**Calculated values: lattice parameter a and density of crystals with the rock-salt structure**

Below are 13 crystals with the rock-salt structure with their lattice parameter a and density. The values come from calculations with PBE, run in VASP. The mean atomic mass is fixed by the formula. It is not an output of the calculations.

```
crystal  a (Å)  density (g/cm³)  mean atomic mass (u)
LaAs      6.19             5.98                 106.9
YHg       6.15             8.25                 144.7
YPt       5.77             9.84                 142.0
AuW       5.36            16.41                 190.4
PtAs      5.24            12.49                 135.0
SiF       5.02             2.47                  23.5
ZrF       4.92             6.15                  55.1
SbH       4.90             6.93                  61.4
TmH       4.85             9.91                  85.0
MoF       4.79             6.95                  57.5
ZrH       4.60             6.28                  46.1
TaH       4.31            15.05                  91.0
BO        3.89             3.03                  13.4
```

LaAs has the largest lattice parameter a in the table, 6.19 Å. BO has the smallest lattice parameter a, 3.89 Å. Crystals with a larger lattice parameter a mostly have a higher mean atomic mass too. Compare SiF and TaH. The lattice parameter a is larger for SiF (5.02 Å) than for TaH (4.31 Å). The mean atomic mass is lower for SiF (23.5 u) than for TaH (91.0 u). LaAs and AuW break the tendency too. LaAs has the larger lattice parameter a, 6.19 Å against 5.36 Å. Yet its mean atomic mass is lower: 106.9 u against 190.4 u. Of these crystals, 4 contain hydrogen. Their mean lattice parameter a is 4.67 Å, against 5.26 Å for the others.